## Band gap, maximum atomic spin moment, mean nearest-neighbour distance and density of crystals of three elements

The table lists the band gap, maximum atomic spin moment, mean nearest-neighbour distance and density of 6 crystals of three elements, calculated with PBE+U in GPAW.

| crystal | structure | band gap (eV) | max. spin moment of an atom (μB) | mean nearest-neighbour distance (Å) | density (g/cm³) |
|---|---|---|---|---|---|
| CuClF | half-Heusler | 0.000 | 0.5 | 2.442 | 4.37 |
| ZrVF6 | Fm-3m | 3.125 | 2.7 | 2.030 | 3.01 |
| CdCoF4 | Cmmm | 2.089 | 2.7 | 2.101 | 4.88 |
| MnSnO4 | Cmmm | 0.000 | 3.2 | 1.963 | 5.88 |
| MnPbO4 | Cmmm | 0.000 | 3.3 | 1.987 | 7.40 |
| MnClF | half-Heusler | 3.522 | 4.6 | 2.546 | 3.58 |

The density is highest for MnPbO4 and lowest for ZrVF6. The band gap mostly decreases as the density increases, so a higher density usually means a smaller band gap. CdCoF4 and CuClF run against this tendency. CdCoF4 has the higher density of the two (4.88 g/cm³ against 4.37 g/cm³), yet its band gap is larger (2.089 eV against 0.000 eV). The mean density is 5.62 g/cm³ among the 3 crystals that contain manganese and 4.09 g/cm³ among the others.